## Crystals of space group R-3m: band gaps

For 10 crystals of space group R-3m, the band gaps were calculated with mBJ, using VASP 6.6.1, and the results are collected in the table. The structures used here had been relaxed beforehand with a different method, PBE. No calculation enters the mean atomic mass, which follows from the composition given by each formula.

```
crystal,band gap (eV),mean atomic mass (u)
GeSnTe2,0.398,112
Ge2TeSe,0.466,88
InAgO2,1.214,64
Ga2In3N5,1.313,55
CsAuF2,1.748,92
Al4C3,2.000,21
Li6AgBiO6,2.172,32
ScAuF4,2.396,53
CsLi6BiO6,2.426,34
NaScO2,5.463,25
```

The band gap and the mean atomic mass move mostly in opposite directions: a larger band gap usually goes with a lower mean atomic mass. The tendency does not hold for CsLi6BiO6 compared with Al4C3. With 2.426 eV its band gap is larger than the 2.000 eV of Al4C3, while its mean atomic mass of 34 u is higher than 21 u. No crystal here exceeds NaScO2 in band gap, which reaches 5.463 eV, and none falls below GeSnTe2, which comes to 0.398 eV.